Calculations with VASP 6.6.1 at the PBEsol level furnish the maximum shift of a host atom, gap between filled and empty levels and outward shift of the neighbours of the 13 point defects in crystals that contain silicon collected in the following table.

```
crystal     crystal structure                                                       defect  max. shift of a host atom (Å)  gap between filled and empty levels (eV)  mean outward shift of neighbours (Å)
Si5Sn                    P3m1                   Si vacancy (site 2 of 5), cell of 23 atoms                           0.88                                     0.000                                 −0.36
Y3SiF5                  P-62m                                  Y vacancy, cell of 26 atoms                           1.79                                     0.000                                  0.90
SiSnC                    P3m1            Sn-on-Si antisite (3-fold site), cell of 24 atoms                           0.18                                     0.000                                  0.12
Al2Ga2SiO8               C2/m                                 Al vacancy, cell of 25 atoms                           0.24                                     0.000                                  0.16
Si                   P6_3/mmc                                 Si vacancy, cell of 47 atoms                           0.41                                     0.000                                 −0.38
Mg2SiO4                  Imma                   Mg vacancy (site 2 of 3), cell of 27 atoms                           0.18                                     0.000                                  0.10
Si3Sn                   P-4m2  Sn-on-Si antisite (next to 2 Si and 2 Sn), cell of 32 atoms                           0.17                                     0.050                                  0.17
Si14GeSn                P-4m2            Sn-on-Si antisite (site 1 of 4), cell of 32 atoms                           0.17                                     0.134                                  0.17
SrCaSi                   Pnma                          Ca-on-Sr antisite, cell of 24 atoms                           0.05                                     0.378                                 −0.02
Si9Ge                     R3m            Ge-on-Si antisite (site 7 of 9), cell of 40 atoms                           0.04                                     0.417                                  0.03
SiC                      P3m1                   Si vacancy (site 5 of 5), cell of 39 atoms                           0.32                                     0.449                                  0.26
ZnSiN2                   R-3m                          Si-on-Zn antisite, cell of 28 atoms                           0.07                                     0.751                                  0.01
Ge2SiN4                    Cc                          Ge-on-Si antisite, cell of 28 atoms                           0.10                                     2.541                                  0.09
```

In most cases, the crystal with the larger maximum shift of a host atom of a given pair is the one with the smaller gap between filled and empty levels. Compare the Si vacancy in SiC with the Sn-on-Si antisite in Si3Sn: the maximum shift of a host atom is larger for the Si vacancy in SiC (0.32 Å, against 0.17 Å), whereas the gap between filled and empty levels is larger (0.449 eV, against 0.050 eV).